This table collects calculated elastic constant C33 and lattice parameter c for 8 crystals of space group P-31m that contain oxygen. The calculations were carried out in VASP with PBE. The mean atomic mass is fixed by the formula, so it is not one of the calculated results.

| crystal | C33 (GPa) | c (Å) | mean atomic mass (u) |
|---|---|---|---|
| PbAs2O6 | 138.41 | 5.5615 | 50.34 |
| PbSb2O6 | 97.09 | 5.4708 | 60.75 |
| CdAs2O6 | 152.31 | 4.9851 | 39.81 |
| MnAs2O6 | 163.97 | 4.7375 | 33.42 |
| PdAs2O6 | 170.04 | 4.6936 | 39.14 |
| BaNb2O6 | 89.93 | 5.7499 | 46.57 |
| SrAs2O6 | 141.48 | 5.5045 | 37.05 |
| CaAs2O6 | 141.11 | 5.1564 | 31.77 |

There is a general tendency for the lattice parameter c to be smaller where the elastic constant C33 is higher. PbAs2O6 goes against this. Its elastic constant C33 is higher than that of PbSb2O6 (138.41 GPa against 97.09 GPa), yet its lattice parameter c is larger (5.5615 Å against 5.4708 Å). PdAs2O6 comes out with the highest elastic constant C33 in the table, 170.04 GPa, whilst BaNb2O6 has the lowest elastic constant C33, 89.93 GPa.